Data brief: basal-plane product of resistivity and mean free path, elastic constant C12 and Drude plasma energy of crystals that contain phosphorus

The table lists basal-plane product of resistivity and mean free path, elastic constant C12 and Drude plasma energy for 7 crystals that contain phosphorus. All values were calculated with r2SCAN in the unnamed plane-wave code.

```
crystal          basal-plane product of resistivity and mean free path (×10⁻¹⁶ Ω m²)  C12 (GPa)  Drude plasma energy (eV)
WP (WC type)                                                                    12.3     136.67                       6.0
Mo2AsP (P-6m2)                                                                  13.3     116.32                       5.2
TaWMoP3 (P3m1)                                                                  14.6     131.15                       4.5
TaNbMoP3 (P3m1)                                                                 17.1     110.44                       3.4
TiTaMoP3 (P3m1)                                                                 33.5     110.51                       2.0
NbP (WC type)                                                                   54.9     113.42                       2.2
Nb2AsP (P-6m2)                                                                  66.1     103.25                       2.0
```

Sorting by elastic constant C12 roughly sorts by Drude plasma energy too. The crystals with a higher elastic constant C12 mostly show a higher Drude plasma energy. TaWMoP3 goes against this trend. Its elastic constant C12 is higher than that of Mo2AsP, 131.15 GPa against 116.32 GPa. Yet its Drude plasma energy is lower, 4.5 eV against 5.2 eV. For elastic constant C12, WP leads with 136.67 GPa. Nb2AsP comes last with 103.25 GPa. Mean elastic constant C12: 109.04 GPa for the 3 crystals that contain niobium, 123.66 GPa for all others.

The results do not establish that every crystal can be made. Some exist only on paper.